Calculated mean nearest-neighbour distance and surface energy of films with (100) faces

SevenNet calculations with SevenNet-0+D3(BJ) gave the mean nearest-neighbour distance and surface energy of the 10 films with (100) faces tabulated below.

```
crystal	crystal structure	film	mean nearest-neighbour distance (Å)	surface energy (J/m²)
FeTeSe(100)	Pmn2_1	5.6 Å	2.28	1.099
ZnHg2Te2Se(100)	I-4m2	4.5 Å	2.60	0.252
SiGeN2O(100)	P2_1	9.7 Å	1.69	1.831
GaPO4(100)	I-4	9.9 Å	1.59	0.910
NbPO5(100)	P4/nmm	16.1 Å	1.61	1.279
HfSnO4(100)	Cmmm	10.3 Å	2.03	1.239
Ca4SbAsO(100)	I4mm	9.1 Å	2.57	0.891
SiO2(100)	P4_12_12	7.6 Å	1.63	0.792
Sr2TiSnO6(100)	I4/m	8.4 Å	2.06	1.315
Sc3InN4(100)	I4/mmm	6.8 Å	2.23	1.553
```

SiGeN2O(100) has the highest surface energy in the table (1.831 J/m²), ZnHg2Te2Se(100) the lowest surface energy (0.252 J/m²). The mean nearest-neighbour distance and the surface energy show no clear relation in this table.